## Volume per atom, minimum direct gap and effective electron mass for a set of crystals that contain calcium

I calculated the volume per atom, minimum direct gap and effective electron mass of 17 crystals that contain calcium with vdW-DF-cx, using SIESTA, and collected the results in the table below. The mean atomic mass follows from the chemical formula alone, so it is not a computed result.

```json
[
  {"crystal": "CaO2", "structure": "I4/mmm", "volume per atom (Å³)": 12.13, "mean atomic mass (u)": 24, "minimum direct gap (eV)": 2.82, "electron mass (mₑ)": 1.512},
  {"crystal": "CaBr2", "structure": "Pnnm", "volume per atom (Å³)": 32.24, "mean atomic mass (u)": 67, "minimum direct gap (eV)": 4.51, "electron mass (mₑ)": 0.812},
  {"crystal": "CaSn3O4", "structure": "Cm", "volume per atom (Å³)": 16.78, "mean atomic mass (u)": 58, "minimum direct gap (eV)": 1.13, "electron mass (mₑ)": 0.695},
  {"crystal": "Ca2SiO4", "structure": "I4/mmm", "volume per atom (Å³)": 10.72, "mean atomic mass (u)": 25, "minimum direct gap (eV)": 5.18, "electron mass (mₑ)": 0.620},
  {"crystal": "CaSiF6", "structure": "Fm-3m", "volume per atom (Å³)": 15.60, "mean atomic mass (u)": 23, "minimum direct gap (eV)": 7.42, "electron mass (mₑ)": 0.570},
  {"crystal": "CaAl2S4", "structure": "spinel", "volume per atom (Å³)": 21.17, "mean atomic mass (u)": 32, "minimum direct gap (eV)": 2.62, "electron mass (mₑ)": 0.493},
  {"crystal": "SrCaHf2O6", "structure": "P4/mmm", "volume per atom (Å³)": 13.80, "mean atomic mass (u)": 58, "minimum direct gap (eV)": 3.73, "electron mass (mₑ)": 0.477},
  {"crystal": "CaH12Br2O6", "structure": "P321", "volume per atom (Å³)": 10.18, "mean atomic mass (u)": 15, "minimum direct gap (eV)": 4.37, "electron mass (mₑ)": 0.402},
  {"crystal": "Ca3ZnO4", "structure": "Pmm2", "volume per atom (Å³)": 15.11, "mean atomic mass (u)": 31, "minimum direct gap (eV)": 2.21, "electron mass (mₑ)": 0.368},
  {"crystal": "CaMgGe", "structure": "half-Heusler", "volume per atom (Å³)": 25.73, "mean atomic mass (u)": 46, "minimum direct gap (eV)": 1.37, "electron mass (mₑ)": 0.343},
  {"crystal": "Ca2MgS3", "structure": "Cc", "volume per atom (Å³)": 28.12, "mean atomic mass (u)": 33, "minimum direct gap (eV)": 3.65, "electron mass (mₑ)": 0.341},
  {"crystal": "Ca2MgTe3", "structure": "Cc", "volume per atom (Å³)": 40.27, "mean atomic mass (u)": 81, "minimum direct gap (eV)": 3.02, "electron mass (mₑ)": 0.284},
  {"crystal": "CaZnTe2", "structure": "R-3m", "volume per atom (Å³)": 27.81, "mean atomic mass (u)": 90, "minimum direct gap (eV)": 1.25, "electron mass (mₑ)": 0.239},
  {"crystal": "Ca2Zn5O7", "structure": "R3m", "volume per atom (Å³)": 13.35, "mean atomic mass (u)": 37, "minimum direct gap (eV)": 1.19, "electron mass (mₑ)": 0.234},
  {"crystal": "Ca2GaCuTe4", "structure": "I-42m", "volume per atom (Å³)": 34.47, "mean atomic mass (u)": 90, "minimum direct gap (eV)": 0.87, "electron mass (mₑ)": 0.174},
  {"crystal": "SrCaSn2O6", "structure": "P4/mmm", "volume per atom (Å³)": 13.63, "mean atomic mass (u)": 46, "minimum direct gap (eV)": 0.95, "electron mass (mₑ)": 0.166},
  {"crystal": "BaCaSn2O6", "structure": "P4mm", "volume per atom (Å³)": 14.04, "mean atomic mass (u)": 51, "minimum direct gap (eV)": 0.81, "electron mass (mₑ)": 0.164}
]
```

The minimum direct gap is largest for CaSiF6, at 7.42 eV, and smallest for BaCaSn2O6, at 0.81 eV. I see a tendency for crystals with a larger minimum direct gap to have a larger effective electron mass too, with some exceptions. Ca2MgS3 has a larger minimum direct gap than CaSn3O4 (3.65 eV against 1.13 eV), yet its effective electron mass is smaller (0.341 mₑ against 0.695 mₑ).